For 13 crystals of four elements we have calculated the elastic constant C13, minimum optical phonon frequency and volume per atom with SevenNet-0, using SevenNet, and the results are collected in the following table.

| crystal | structure | C13 (GPa) | min. optical phonon at Γ (cm⁻¹) | volume per atom (Å³) |
|---|---|---|---|---|
| K5AuSeC | R3m | 1.45 | 31.7 | 41.66 |
| Cu2SnPbTe4 | I-4 | 32.34 | 27.9 | 33.49 |
| CoPtAsI | P3m1 | 110.92 | 43.1 | 19.63 |
| ZnInNiSn | P3m1 | 60.93 | 95.9 | 19.45 |
| ScGaCdC2 | P-4m2 | 62.61 | 86.7 | 15.15 |
| ZnCrFeHg | P4mm | 102.48 | 85.3 | 14.73 |
| Sr2RuPbO6 | P4/mmm | 66.11 | -195.3 | 14.58 |
| Al5GaAs2N4 | P31m | 67.85 | 106.7 | 14.50 |
| Mg2Zn3Cd3O8 | P3m1 | 83.86 | 28.6 | 14.01 |
| Al4NiAgRu2 | R-3m | 120.42 | 84.4 | 13.81 |
| Cd2GeSnO6 | R3 | 84.39 | 95.8 | 12.71 |
| Ca2VMnO6 | P4/mmm | 96.06 | -124.9 | 11.35 |
| HfTiCO | P4/mmm | 123.94 | 106.6 | 11.19 |

Of the crystals in the table, HfTiCO has the highest elastic constant C13, 123.94 GPa, and K5AuSeC the lowest, 1.45 GPa. In most cases, a crystal with a larger volume per atom has a lower elastic constant C13, though this should be read as a tendency rather than a strict rule.

Looking closely, CoPtAsI and Al5GaAs2N4 do not fit the pattern. The volume per atom is 19.63 Å³ for CoPtAsI and 14.50 Å³ for Al5GaAs2N4, while the elastic constant C13 is 110.92 GPa for CoPtAsI and 67.85 GPa for Al5GaAs2N4, so the elastic constant C13 of CoPtAsI is higher. With 19.63 Å³ and 19.45 Å³, CoPtAsI and ZnInNiSn hardly differ in volume per atom, and yet the elastic constant C13 of CoPtAsI, 110.92 GPa, is clearly distinct from that of ZnInNiSn, 60.93 GPa.

When we look at the phonon frequencies listed in the table, any negative value stands for an imaginary frequency, which means the crystal is not stable in the structure given here.